Formation energy and density of states near the Fermi level across crystals that contain magnesium

This table covers 9 crystals that contain magnesium and gives formation energy and density of states near the Fermi level for each. The values come from PBE calculations run in the unnamed plane-wave code.

```
crystal	structure	formation energy (eV/atom)	DOS within 0.2 eV of the Fermi level (states/eV per atom)
CsYMg8	C2/m	0.15	0.79
Mg6GaSb	P-6m2	-0.11	0.41
Mg6Zn2PN	P4/mmm	-0.10	0.38
Mg2CoGeO4	R3m	-1.59	0.37
MgZn3P2S	P4/mmm	-0.13	0.36
MgZn2	cubic Laves	-0.12	0.25
MgAlAu2	P6_3/mmc	-0.52	0.22
MgCd2GeO4	P3m1	-1.32	0.11
MgCd2SnO4	P3m1	-1.33	0.07
```

Where the density of states near the Fermi level is higher, the formation energy is mostly higher too. One exception is Mg2CoGeO4. Its density of states near the Fermi level is higher than that of MgAlAu2, 0.37 states/eV per atom against 0.22 states/eV per atom. Yet its formation energy is lower, -1.59 eV/atom against -0.52 eV/atom. Of the crystals, 3 contain oxygen. Their mean formation energy is -1.41 eV/atom, against -0.14 eV/atom for the others. A calculation like this says nothing about synthesis. Some of these crystals exist only on paper.